Computed formation energy and volume per atom of crystals of space group I4_1/amd that contain silicon

I ran PBE calculations in VASP for 9 crystals of space group I4_1/amd that contain silicon, and the table gives the resulting formation energy and volume per atom. Note that the mean atomic mass column comes from the chemical formula, not from the calculations.

| crystal | formation energy (eV/atom) | volume per atom (Å³) | mean atomic mass (u) |
|---|---|---|---|
| LiNi2Si3 | -0.220 | 11.7 | 34.76 |
| TmNi9Si2 | -0.485 | 12.1 | 62.78 |
| HoCo9Si2 | -0.320 | 12.1 | 62.62 |
| NdCo9Si2 | -0.284 | 12.4 | 60.90 |
| DyFe8NiSi2 | -0.256 | 12.8 | 60.34 |
| CaFe9Si2 | -0.151 | 13.0 | 49.90 |
| LaMn9Si2 | -0.098 | 13.1 | 57.46 |
| YCr9Si2 | -0.013 | 13.3 | 51.09 |
| TbGaNiSi | -0.712 | 17.3 | 78.86 |

TbGaNiSi shows the lowest formation energy (-0.712 eV/atom), and YCr9Si2 the highest (-0.013 eV/atom). As a rule, though not without exceptions, a higher formation energy goes together with a lower mean atomic mass in this table. Compare LaMn9Si2 with LiNi2Si3. The formation energy is -0.098 eV/atom for LaMn9Si2 and -0.220 eV/atom for LiNi2Si3, so it is higher for LaMn9Si2, yet the mean atomic mass of LaMn9Si2, 57.46 u, is higher than the 34.76 u of LiNi2Si3. A mean formation energy of -0.418 eV/atom is found for the 4 crystals that contain nickel, compared with -0.173 eV/atom for the remainder.